**Transverse speed of sound, shear modulus and volume per atom for a set of crystals of space group Pmmn**

Here are the transverse speed of sound, shear modulus and volume per atom I calculated for 9 crystals of space group Pmmn, using MACE-MPA-0 as implemented in MACE.

```
crystal,transverse speed of sound (km/s),shear modulus (GPa),volume per atom (Å³)
Pb2SeS,1.7,22.3,28.8
HfNb3Ge4,2.3,48.5,17.4
Cu3Sn,2.0,35.5,14.4
NiPtGe,2.0,50.0,14.2
ZrNbC2,5.0,178.8,12.2
Zr2HfN3,3.7,127.8,12.0
HfNb3C4,4.0,141.9,11.6
HfNbN2,3.9,166.4,11.2
CrNi3,3.4,100.8,11.1
```

The highest shear modulus belongs to ZrNbC2 and the lowest shear modulus belongs to Pb2SeS, with values of 178.8 GPa and 22.3 GPa. The transverse speed of sound follows the shear modulus fairly well, in the sense that crystals whose shear modulus is higher mostly have a higher transverse speed of sound too. Not every pair fits, though. NiPtGe has a shear modulus of 50.0 GPa and HfNb3Ge4 one of 48.5 GPa, so NiPtGe is the one with the higher shear modulus, and still its transverse speed of sound of 2.0 km/s is lower than the 2.3 km/s of HfNb3Ge4.